The table below lists the bulk modulus, Young's modulus and band gap of 17 crystals of space group Pmn2_1 that contain oxygen, all calculated with PBEsol in the unnamed code.

| crystal | bulk modulus (GPa) | Young's modulus (GPa) | band gap (eV) |
|---|---|---|---|
| PbSO4 | 46.26 | 45.00 | 4.1 |
| CaSO4 | 51.80 | 65.99 | 5.9 |
| CdSO4 | 60.38 | 69.17 | 3.3 |
| Li2CdGeO4 | 79.89 | 91.51 | 2.5 |
| Li2CdSiO4 | 86.37 | 104.30 | 2.9 |
| MgBi2O6 | 91.87 | 140.55 | 0.3 |
| CaMgO2 | 101.82 | 102.21 | 3.0 |
| YTaO4 | 103.66 | 51.47 | 4.4 |
| LuTaO4 | 108.44 | 60.46 | 4.4 |
| ScTaO4 | 111.91 | 69.33 | 4.1 |
| MgZnO2 | 120.33 | 96.78 | 1.7 |
| YSc3O6 | 148.93 | 166.49 | 2.4 |
| TiWO5 | 151.83 | 143.95 | 0.9 |
| YScO3 | 158.59 | 169.86 | 2.2 |
| HfSnO4 | 205.88 | 248.65 | 2.3 |
| HfGeO4 | 223.99 | 288.17 | 2.1 |
| HfSiO4 | 244.10 | 324.69 | 2.9 |

The bulk modulus ranges from 46.26 GPa for PbSO4 to 244.10 GPa for HfSiO4. Crystals with a higher bulk modulus mostly have a higher Young's modulus as well, although this is a tendency rather than a strict rule.

The tendency does not hold for YTaO4 and Li2CdGeO4. The bulk modulus of YTaO4 is higher, 103.66 GPa against 79.89 GPa, but its Young's modulus, 51.47 GPa, is lower than that of Li2CdGeO4, 91.51 GPa. Split the table into the 3 crystals that contain hafnium and the rest. The mean bulk modulus is 224.66 GPa in the first group and 101.58 GPa in the second. Along HfSiO4 244.10 GPa, HfGeO4 223.99 GPa, HfSnO4 205.88 GPa, where a single element is replaced by the next one down its group, the bulk modulus decreases steadily.